Table of shear modulus, bulk modulus and Poisson's ratio for crystals that contain silver

Listed below are 6 crystals that contain silver with their shear modulus, bulk modulus and Poisson's ratio. These are calculated values, obtained with MACE-MPA-0 in MACE.

```
crystal	structure	shear modulus (GPa)	bulk modulus (GPa)	Poisson's ratio
YAgO2	R-3m	27.87	93.8	0.3648
LiGaAgPt	F-43m	12.93	97.8	0.4367
AlNiCu2Ag	Pm	41.48	116.8	0.3412
CoCu3Ag	Imm2	45.10	127.1	0.3413
Fe5Ni4AgPt2	Pmm2	77.69	182.4	0.3135
TlAgS	Pnma	8.62	27.6	0.3584
```

In the table, LiGaAgPt has the highest Poisson's ratio and Fe5Ni4AgPt2 the lowest Poisson's ratio, with values of 0.4367 and 0.3135 respectively. Crystals with a higher Poisson's ratio tend, on the whole, to have a lower shear modulus. This does not hold for YAgO2 and TlAgS. The Poisson's ratio of YAgO2 is higher, at 0.3648 against 0.3584, but its shear modulus is higher, at 27.87 GPa against 8.62 GPa.